For this report, 14 elemental crystals were studied. Their elastic constant C12, shear modulus and elastic constant C44, as calculated with AM05 in SIESTA 5.4.2, are shown in the table.

```
crystal  structure  C12 (GPa)  shear modulus (GPa)  C44 (GPa)
Na             bcc          8                  4.5          7
Te          P3_221         11                 20.5         41
Li             bcc         12                  4.2         13
Sn        P6_3/mmc         27                 23.9         19
Sn         diamond         29                 22.8         28
Mg             fcc         32                 17.2         27
Ge        P6_3/mmc         36                 49.3         43
Sc             fcc         47                 24.5         37
Sc             bcc         57                 13.3         37
Al             fcc         71                 42.0         47
C         P6_3/mmc        111                528.6        459
C          diamond        141                517.0        574
Mo             bcc        176                128.5        110
Co             fcc        191                110.7        158
```

The elastic constant C12 ranges from 8 GPa for Na up to 191 GPa for Co. When the crystals are compared, those with a higher elastic constant C12 usually also show a higher elastic constant C44, though there may be exceptions. Mg and Te go against this tendency. Mg has the higher elastic constant C12 of the two (32 GPa against 11 GPa), but its elastic constant C44 (27 GPa) is lower than that of Te (41 GPa). Sc (bcc) and Ge also go against the tendency. Although Sc (bcc) has a higher elastic constant C12 than Ge, at 57 GPa versus 36 GPa, the elastic constant C44 of Sc (bcc) is lower, with 37 GPa against 43 GPa for Ge.